This table holds calculated values of the Debye temperature, longitudinal speed of sound and heat capacity at 300 K for 9 crystals that contain strontium. The calculations were done in VASP at the PBEsol level.

```
crystal             elastic Debye temperature (K)  longitudinal speed of sound (km/s)  isobaric heat capacity at 300 K (J/(K·mol of atoms))
Sr4SeS3 (Pm-3m)                            315.61                               4.896                                                  24.3
SrAl2Si2 (P-3m1)                           425.69                               6.207                                                  22.6
Sr2CuO3 (Immm)                             448.60                               5.812                                                  22.0
SrCa3F8 (Pm-3m)                            457.61                               6.174                                                  22.8
SrCaRu4P4 (Cmmm)                           434.37                               5.410                                                  22.9
SrMoO4 (I4_1/a)                            363.38                               4.957                                                  19.5
Ba3SrCl8 (Pm-3m)                           207.53                               3.843                                                  25.0
SrCaO2 (P4/mmm)                            525.29                               6.693                                                  22.5
Ba2SrAl3Si3H3 (R3)                         406.48                               5.418                                                  18.6
```

There is a general tendency for the Debye temperature to be higher in crystals whose longitudinal speed of sound is higher. An exception appears with SrAl2Si2 and Sr2CuO3. The Debye temperature of SrAl2Si2 is lower (425.69 K, against 448.60 K for Sr2CuO3), even though SrAl2Si2 has the higher longitudinal speed of sound (6.207 km/s, against 5.812 km/s). Among these crystals, SrCaO2 has the highest longitudinal speed of sound, at 6.693 km/s, and Ba3SrCl8 the lowest longitudinal speed of sound, at 3.843 km/s. The mean longitudinal speed of sound is 6.092 km/s among the 3 crystals that contain calcium and 5.189 km/s among the rest.